# Maximum atomic spin moment and volume per atom of crystals that contain gold

For 11 crystals that contain gold I give here the maximum atomic spin moment and volume per atom. The values come from my own calculations with PBE, run in VASP. Mean atomic masses are taken from the formula of each crystal. They are not calculated results.

| crystal | structure | max. spin moment of an atom (μB) | volume per atom (Å³) | mean atomic mass (u) |
|---|---|---|---|---|
| Y3CoAu5 | R-3 | 1.65 | 20.90 | 145.6 |
| Fe2Au3 | I4/mmm | 2.94 | 15.77 | 140.5 |
| K4NiAu6Pb2 | R-3m | 0.00 | 31.19 | 139.3 |
| Ni5Cu2Au8 | Immm | 0.18 | 14.77 | 133.1 |
| SrNiAu2As | P4/nmm | 0.00 | 21.01 | 123.0 |
| Mg2VAu5B2 | P4/mbm | 1.76 | 15.61 | 110.6 |
| Mn3CuAu2Sn2 | Amm2 | 3.37 | 16.97 | 107.5 |
| Mn2CoAuSb2 | R3m | 3.82 | 19.11 | 101.5 |
| Fe2AuGe2 | Pmma | 2.12 | 15.08 | 90.8 |
| Mn2NiAuAs2 | R3m | 4.03 | 17.48 | 85.9 |
| NiAuP3 | C2/m | 0.00 | 16.42 | 69.7 |

Sorting the crystals by volume per atom brings no clear order into their mean atomic mass.